Computed band gap and mean nearest-neighbour distance for sheets that contain sulfur

This table contains band gap and mean nearest-neighbour distance of 14 sheets that contain sulfur, computed at the PBEsol level with GPAW 26.7.0.

| crystal | band gap (eV) | mean nearest-neighbour distance (Å) |
|---|---|---|
| Mo3SeS5 | 1.75 | 2.40 |
| W3TeSe2S3 | 1.72 | 2.46 |
| WMoTeS3 | 1.62 | 2.44 |
| Pd3SeS5 | 1.14 | 2.38 |
| ZrSn3S8 | 0.68 | 2.56 |
| SiPbCS | 0.60 | 2.03 |
| Nb3MoSe2S6 | 0.00 | 2.45 |
| Hf4Te3SeS4 | 0.00 | 2.61 |
| Nb3Se4S2 | 0.00 | 2.51 |
| TiReSe2S2 | 0.00 | 2.41 |
| Sc2GeTe2S2 | 0.00 | 2.64 |
| Nb2WMoSe2S6 | 0.00 | 2.43 |
| ReWMo2S8 | 0.00 | 2.39 |
| NbAsS4 | 0.00 | 2.39 |

- Within this set, the mean nearest-neighbour distance and the band gap vary without a clear connection.
- Sc2GeTe2S2 shows the largest mean nearest-neighbour distance of the table and SiPbCS the smallest.
- A similar mean nearest-neighbour distance, 2.44 Å for WMoTeS3 and 2.45 Å for Nb3MoSe2S6, is accompanied by a clearly different band gap: 1.62 eV and 0.00 eV respectively.